**Computed Young's modulus and longitudinal speed of sound for crystals of four elements**

Listed below are 11 crystals of four elements together with their Young's modulus and longitudinal speed of sound. These values were obtained from PET-OMat-S calculations in UPET.

```
crystal      structure  Young's modulus (GPa)  longitudinal speed of sound (km/s)
Ti4AlSiC2        P-6m2                 270.35                                 8.5
ZrTi3Nb2N6      P4/mmm                 330.54                                 8.1
AlGa2AsN2         Imm2                 164.04                                 6.3
Co2Ni8PdPt          Pm                 220.23                                 5.4
MgBeCd2S4         P3m1                  42.44                                 4.7
Mn2CoCuSb2         R3m                 118.70                                 4.6
Al2Ga2InSb5        R3m                  62.23                                 3.9
Ga2In3Sb4As       Imm2                  54.99                                 3.6
AlIn3Ag4Se8         C2                  39.44                                 3.5
YMgInAu          F-43m                  50.15                                 3.4
In4NiAg6Au          Cm                  49.90                                 3.2
```

- In general, crystals with a higher longitudinal speed of sound also have a higher Young's modulus, although the relation is not strict.
- One exception is MgBeCd2S4, compared with Ga2In3Sb4As. Although the longitudinal speed of sound of MgBeCd2S4 is higher (4.7 km/s against 3.6 km/s), its Young's modulus (42.44 GPa) is lower than that of Ga2In3Sb4As (54.99 GPa).
- Averaged over the 5 crystals that contain indium, the Young's modulus is 51.34 GPa. For the others, the average is 191.05 GPa.